### Calculated volume per atom, density and band gap for crystals of space group Pmm2

This log entry collects the volume per atom, density and band gap of 10 crystals of space group Pmm2, calculated at the r2SCAN+D3(BJ) level in VASP. The mean atomic mass is not a calculated result but follows directly from the formula.

```
crystal      mean atomic mass (u)  volume per atom (Å³)  density (g/cm³)  band gap (eV)
AlBP2                        24.9                  19.9             2.08           0.72
AlB3P4                       22.9                  17.9             2.12           0.17
AlB3N4                       14.4                  10.3             2.32           2.97
AlB3As4                      44.9                  20.2             3.69           0.24
AlB3Sb4                      68.3                  25.4             4.47           0.00
TaReSn2S8                    71.8                  20.9             5.70           0.00
Ta2ReMoS8                    75.0                  18.5             6.75           0.00
W2SeS3                       90.5                  18.6             8.07           1.04
Ta3MoTe2Se6                 114.0                  23.2             8.17           0.00
NbW3Se8                     106.3                  20.8             8.48           0.00
```

There is a general tendency for a larger band gap to come with a smaller volume per atom. Not every pair follows the tendency. The band gap of AlB3As4 is larger than that of Ta2ReMoS8 (0.24 eV versus 0.00 eV), while its volume per atom of 20.2 Å³ is larger than the 18.5 Å³ of Ta2ReMoS8. A further pair goes against the trend as well. Compared with AlB3P4, AlBP2 has the larger band gap, 0.72 eV against 0.17 eV, but its volume per atom, at 19.9 Å³, is larger than the 17.9 Å³ of AlB3P4.